### Crystals that contain aluminium, band gaps

I calculated the band gaps of 19 crystals that contain aluminium with PBEsol+D3(BJ) in SIESTA, and the table below lists the results. Geometries: relaxed earlier with PBE, then kept fixed for these calculations. The mean atomic mass is not a result of the calculations. It follows from the formula.

```
crystal,structure,band gap (eV),mean atomic mass (u)
Al2O3,R-3,5.429,20
AlN,wurtzite,4.129,20
Al3GaO6,R3,4.436,25
GaAlN2,P-4m2,2.712,31
GaAlN2,Pmm2,2.448,31
AlGa3O6,R3,2.892,33
Al2GaInN4,P1,1.904,37
Al2GaInN4,Ama2,1.958,37
Al2GaInN4,I-42m,1.889,37
Al2GaInN4,I-4,2.050,37
AlGa2InO6,R3,2.248,38
AlInCdO4,R3m,0.818,45
AlIn3O6,R3,1.445,47
Al3Ga3As2P4,Pmm2,1.288,47
Al3GaAs3P,Cm,1.372,51
AlInHgO4,R3m,0.164,58
AlInAs2,R3m,0.438,73
AlIn2Sb2As,Pm,0.000,96
AlGa2In3Sb6,Cm,0.000,103
```

As a rough rule, a higher mean atomic mass comes with a smaller band gap in these crystals. AlGa2InO6 and Al2GaInN4 (P1) do not fit the trend: mean atomic mass 38 u against 37 u, yet band gap 2.248 eV against 1.904 eV, so the band gap of AlGa2InO6 is larger. The same kind of break shows up for Al3GaAs3P and AlInCdO4. With 51 u, Al3GaAs3P has a higher mean atomic mass than AlInCdO4 with 45 u, but Al3GaAs3P ends up with the larger band gap, 1.372 eV versus 0.818 eV. The 11 crystals that contain indium have a mean band gap of 1.174 eV, the others one of 3.088 eV. Some of these crystals exist only on paper, and nothing in these calculations tells me whether they can be made.